Each row holds one of 9 crystals of space group F-43m that contain magnesium. The columns give the mean nearest-neighbour distance, density and band gap, calculated with PBEsol in the unnamed plane-wave code.

| crystal | mean nearest-neighbour distance (Å) | density (g/cm³) | band gap (eV) |
|---|---|---|---|
| CaMg4Sc | 3.14 | 2.0 | 0.0 |
| CaYMg4 | 3.19 | 2.4 | 0.0 |
| CaLaMg4 | 3.24 | 2.8 | 0.0 |
| CaNdMg4 | 3.24 | 2.8 | 0.0 |
| Mg4TiSiO8 | 1.83 | 3.6 | 4.7 |
| Mg4HfSiO8 | 1.87 | 4.9 | 4.3 |
| MgIn4HgS8 | 2.53 | 4.9 | 0.9 |
| MgZnIn4O8 | 2.07 | 6.3 | 1.6 |
| LiMgAuSn | 2.86 | 8.0 | 0.0 |

A larger mean nearest-neighbour distance tends to go with a smaller band gap. The rule does not hold for every pair. With PBEsol, calculated band gaps usually fall short of measured ones.